Computed degree of spin polarisation near the Fermi level and maximum atomic spin moment for crystals of space group P4/mmm

The values in this table come from revTPSS calculations in VASP and cover the degree of spin polarisation near the Fermi level and maximum atomic spin moment of 9 crystals of space group P4/mmm. Before these calculations, we relax all crystal structures with PBE.

```
crystal  degree of spin polarisation (%)  max. spin moment of an atom (μB)
InFePd6                             17.5                               3.4
TiCrN2                              24.3                               2.4
Al2CoNi                             29.2                               0.6
Al2CoPt                             30.7                               0.8
InFe2Co                             47.4                               2.6
Fe3Ni2                              48.5                               2.7
AlCo2Cu                             69.8                               0.7
GaFe2Co                             71.0                               2.5
AlFe2Co                             72.8                               2.5
```

Sorting by maximum atomic spin moment leaves the degree of spin polarisation near the Fermi level without a recognizable pattern. The maximum atomic spin moment ranges from 0.6 μB for Al2CoNi to 3.4 μB for InFePd6.